# Crystals of space group Cmm2 and their estimated Vickers hardness and mean nearest-neighbour distance

We use tblite with GFN1-xTB to calculate the estimated Vickers hardness and mean nearest-neighbour distance of 6 crystals of space group Cmm2. The table shows the results.

```
crystal,estimated Vickers hardness (GPa),mean nearest-neighbour distance (Å)
In4As3P,2.3,2.6032
Al2In2AsP3,3.5,2.4294
Si5GeSn2,4.8,2.4515
Ga2In2AsP3,4.2,2.4599
Si5Sn3,3.5,2.4715
Si21Ge2Sn,4.8,2.4141
```

The estimated Vickers hardness and the mean nearest-neighbour distance mostly move in opposite directions: a higher estimated Vickers hardness usually comes with a smaller mean nearest-neighbour distance. Compared with Al2In2AsP3, Ga2In2AsP3 goes against the trend. It has a higher estimated Vickers hardness, 4.2 GPa instead of 3.5 GPa, and still its mean nearest-neighbour distance of 2.4599 Å is larger than the 2.4294 Å of Al2In2AsP3. Averaged over the 3 crystals that contain indium, the estimated Vickers hardness is 3.3 GPa. For the remaining crystals, the mean is 4.4 GPa.